Computed density of states near the Fermi level and maximum atomic spin moment of films that contain iron

We consider 12 films that contain iron. Their density of states near the Fermi level and maximum atomic spin moment were computed in SIESTA 5.4.2 at the PBEsol level and are listed below. Each structure had first been relaxed with a different method, PBE.

```
crystal	crystal structure	film	DOS within 0.2 eV of the Fermi level (states/eV per atom)	max. spin moment of an atom (μB)
FeNi3Pt2(110)	–	12 Å, Fe at the surface	1.31	3.2
FeNi(101)	P4/mmm	4.1 Å	1.14	3.0
Fe2Ru(100)	Fmmm	5.7 Å	1.17	2.9
AlFeCo2(110)	P4/mmm	8.1 Å	0.66	2.9
Fe4Ni(010)	Fmmm	6.0 Å	0.97	2.9
FeCo(010)	P2_1/m	16.0 Å	0.92	2.9
Fe2CuAuBi2(001)	P-4m2	7.6 Å	1.08	2.8
Fe2CoCu(110)	Pmmm	6.2 Å	1.22	2.8
FeCo2(0001)	CdI2 type	6.2 Å	1.12	2.6
KFe2As2(101)	I4/mmm	7.2 Å	0.77	2.5
AlFe(110)	CsCl type	4.1 Å	0.94	2.3
Fe3Re(0001)	P6_3/mmc	4.0 Å	1.30	0.9
```

The maximum atomic spin moment spans a range from 0.9 μB for Fe3Re(0001) to 3.2 μB for FeNi3Pt2(110). Knowing the maximum atomic spin moment of a crystal in this table does not tell us much about its density of states near the Fermi level. The 3 crystals that contain nickel have a mean maximum atomic spin moment of 3.0 μB. For the others, the mean is 2.5 μB.